**Computed values of mean nearest-neighbour distance, electron affinity, band gap and surface energy for films with (11-20) faces that contain tellurium**

Calculations with PBEsol in GPAW 26.7.0 give the mean nearest-neighbour distance, electron affinity, band gap and surface energy listed below for 12 films with (11-20) faces that contain tellurium.

\begin{tabular}{lrrrrrr}
\hline
crystal & crystal structure & film & mean nearest-neighbour distance (Å) & electron affinity (eV) & band gap (eV) & surface energy (J/m²) \\
\hline
GaAuTe2(11-20) & R3m & 8.9 Å & 2.622 & 4.39 & 0.515 & 0.16 \\
K4TeSe(11-20) & R-3m & 5.6 Å & 3.213 & 1.70 & 1.913 & 0.22 \\
Cd2HgTeS2(11-20) & P3m1 & 8.6 Å & 2.531 & 4.27 & 1.177 & 0.24 \\
LiInTe2(11-20) & P3m1 & 11.3 Å & 2.703 & 4.45 & 0.926 & 0.24 \\
Pb2TeSe(11-20) & R-3m & 4.4 Å & 2.866 & 3.52 & 1.235 & 0.26 \\
GaCuTeS(11-20) & R3m & 7.9 Å & 2.325 & 4.14 & 0.711 & 0.32 \\
GeTe(11-20) & R3m & 16.6 Å & 2.791 & 4.14 & 0.548 & 0.35 \\
CdSiTeC(11-20) & P3m1 & 7.7 Å & 2.068 & 4.29 & 0.410 & 0.37 \\
Ca2TeSe(11-20) & R3m & 9.5 Å & 2.816 & 2.85 & 2.447 & 0.39 \\
ZnCuTeS(11-20) & R3m & 7.6 Å & 2.301 & 4.96 & 0.265 & 0.45 \\
YCuTe2(11-20) & P3m1 & 8.6 Å & 2.636 & 3.61 & 1.082 & 0.55 \\
AlInTeC(11-20) & R3m & 3.9 Å & 2.123 & 3.75 & 1.370 & 0.64 \\
\hline
\end{tabular}

In most cases, the crystals with a larger band gap are those with a smaller electron affinity. The tendency does not hold for every pair. For LiInTe2(11-20), the band gap is larger than for GeTe(11-20) (0.926 eV and 0.548 eV), but the electron affinity is larger (4.45 eV and 4.14 eV).